We calculated the volume per atom and density of 7 crystals that contain ruthenium with PBE, using VASP. The results are collected in the table. The mean atomic mass in the table was taken from the formula, not calculated. PBE usually gives volumes slightly larger than measured, and so densities slightly too low.

| crystal | volume per atom (Å³) | density (g/cm³) | mean atomic mass (u) |
|---|---|---|---|
| Sc2Ru (antifluorite) | 21.39 | 4.9 | 63.66 |
| RuSe (zinc blende) | 20.84 | 7.2 | 90.02 |
| TiRu2 (I4/mmm) | 16.54 | 8.4 | 83.34 |
| Pd2Ru (I4/mmm) | 14.93 | 11.6 | 104.64 |
| Ru2S (R-3m) | 14.39 | 9.0 | 78.07 |
| AlRu5 (P4/mmm) | 13.87 | 10.6 | 88.72 |
| CoRu3 (P-6m2) | 13.19 | 11.4 | 90.54 |

The volume per atom ranged from 13.19 Å³ for CoRu3 to 21.39 Å³ for Sc2Ru. There was a general trend in the table for the volume per atom to be smaller when the density was higher. Pd2Ru and AlRu5 went against the tendency. The density was higher for Pd2Ru (11.6 g/cm³) than for AlRu5 (10.6 g/cm³), while the volume per atom of Pd2Ru (14.93 Å³) was larger than that of AlRu5 (13.87 Å³). Although Pd2Ru had the larger volume per atom, it was the denser of the two, because its atoms were heavier on average (104.64 u against 88.72 u for AlRu5).